# Bulk modulus, density, elastic constant C11 and elastic constant C33 calculated for crystals of space group I-4m2

The 11 crystals of space group I-4m2 in the table below were treated with rigid-ion Morse in LAMMPS 22 Jul 2025, and their calculated bulk modulus, density, elastic constant C11 and elastic constant C33 are listed.

| crystal | bulk modulus (GPa) | density (g/cm³) | C11 (GPa) | C33 (GPa) |
|---|---|---|---|---|
| SiGeO4 | 252.31 | 4.76 | 399.77 | 272.1 |
| ZrTiO4 | 193.90 | 4.35 | 426.65 | 245.3 |
| TiSi2SnO8 | 217.32 | 4.64 | 356.10 | 291.0 |
| ZrSiGeSnO8 | 223.85 | 5.35 | 402.60 | 379.8 |
| SiGeSn2O8 | 208.03 | 5.75 | 349.41 | 319.6 |
| Zr2TiSiO8 | 231.24 | 4.59 | 433.26 | 407.1 |
| Zr2SiGeO8 | 244.10 | 5.00 | 477.89 | 429.2 |
| TiSiO4 | 224.45 | 3.81 | 340.99 | 239.5 |
| SnSiO4 | 206.44 | 5.26 | 335.60 | 269.8 |
| MgZn4O5 | 144.93 | 5.17 | 216.32 | 163.9 |
| CaZn2O3 | 119.83 | 4.46 | 169.85 | 135.2 |

A higher elastic constant C11 is, on the whole, accompanied by a higher elastic constant C33. This tendency is not without exceptions. ZrTiO4 has a higher elastic constant C11 than SiGeSn2O8 (426.65 GPa against 349.41 GPa), yet its elastic constant C33 is lower (245.3 GPa against 319.6 GPa). The highest elastic constant C11 in the table is that of Zr2SiGeO8 (477.89 GPa), and the lowest is that of CaZn2O3 (169.85 GPa). Separating the table into the 4 crystals that contain zirconium and the others gives mean elastic constants C11 of 435.10 GPa and 309.72 GPa respectively. It should be borne in mind that some of these crystals are purely hypothetical, and calculations of this type do not reveal which of them can be made.